# The outward shift of the neighbours and defect formation energy of zinc vacancies

The table below lists the outward shift of the neighbours and defect formation energy of 8 zinc vacancies, which I calculated with PBE in the unnamed plane-wave code.

| crystal | crystal structure | defect | mean outward shift of neighbours (Å) | defect formation energy (eV) |
|---|---|---|---|---|
| Mg2ZnCdO4 | Cm | Zn vacancy, cell of 31 atoms | 0.272 | 5.5 |
| ZnCdO2 | P-4m2 | Zn vacancy, cell of 31 atoms | 0.404 | 5.3 |
| Zn7HgSe2S6 | Cm | Zn vacancy (site 5 of 7), cell of 31 atoms | -0.068 | 3.3 |
| ZnTe | zinc blende | Zn vacancy, cell of 31 atoms | -0.153 | 2.3 |
| Zn4Cd4Te7S | Cm | Zn vacancy (site 2 of 4), cell of 31 atoms | 0.022 | 2.1 |
| MnZnO2 | P1 | Zn vacancy (site 1 of 2), cell of 31 atoms | 0.355 | 1.9 |
| Zn2Cd4PdPt | Pmm2 | Zn vacancy (next to 8 Cd, 2 Pd and 2 Zn), cell of 31 atoms | -0.039 | 0.1 |
| ZnPb | CsCl type | Zn vacancy, cell of 31 atoms | -0.012 | -0.1 |

- The defect formation energy ranges from -0.1 eV for the Zn vacancy in ZnPb up to 5.5 eV for the Zn vacancy in Mg2ZnCdO4.
- If there is a connection between outward shift of the neighbours and defect formation energy in these crystals, the table does not show it clearly.
- If I average the defect formation energy over the 3 crystals that contain oxygen, I get 4.2 eV. For the rest the mean is 1.5 eV.

The defects are neutral, and their energies are for atoms exchanged with the pure elements.